For 10 crystals of space group P2_13, we report the volume per atom and formation energy as obtained from calculations with PET-MAD-S 1.6, run in UPET.

\begin{tabular}{lrr}
\hline
crystal & volume per atom (Å³) & formation energy (eV/atom) \\
\hline
ZrSb & 23.043 & -0.82 \\
PdBiSe & 23.026 & -0.42 \\
LiPt & 13.321 & -0.41 \\
PtBiTe & 25.379 & -0.38 \\
WGe & 15.336 & 0.15 \\
IrSi & 13.336 & -0.62 \\
PdSbTe & 24.080 & -0.37 \\
PtSbAs & 20.616 & -0.54 \\
OsSi & 13.439 & -0.36 \\
BeAu & 12.979 & -0.13 \\
\hline
\end{tabular}

The volume per atom is largest for PtBiTe, with 25.379 Å³, and smallest for BeAu, with 12.979 Å³. In this table, the formation energy and the volume per atom show no clear relation to each other. The mean volume per atom is 22.580 Å³ among the 3 crystals that contain antimony and 16.688 Å³ among the rest.